# Crystals of space group Pm compared by band gaps

This table holds calculated values of band gaps for 7 crystals of space group Pm. The calculations used AM05 and were run in Quantum ESPRESSO. Structures used here come from earlier relaxations with PBE. The mean atomic mass column is computed from the chemical formula alone.

<table>
<tr><th>crystal</th><th>mean atomic mass (u)</th><th>band gap (eV)</th></tr>
<tr><td>Ir4Si3Ge</td><td>115.7</td><td>0.000</td></tr>
<tr><td>NiPt3Si2Ge2</td><td>105.7</td><td>0.000</td></tr>
<tr><td>YAuH2O4</td><td>44.0</td><td>0.000</td></tr>
<tr><td>TaSbS5</td><td>66.1</td><td>0.358</td></tr>
<tr><td>InFeH2O4</td><td>29.6</td><td>0.477</td></tr>
<tr><td>Si2GeSn3N8</td><td>42.6</td><td>1.211</td></tr>
<tr><td>Al8GaInP10</td><td>35.5</td><td>1.279</td></tr>
</table>

The mean atomic mass and the band gap tend to move in opposite directions. Where the mean atomic mass is higher, the band gap is mostly smaller. Compare TaSbS5 and YAuH2O4: the mean atomic mass is 66.1 u for TaSbS5 and 44.0 u for YAuH2O4, while the band gap is 0.358 eV and 0.000 eV. Against the tendency, the band gap of TaSbS5 is larger.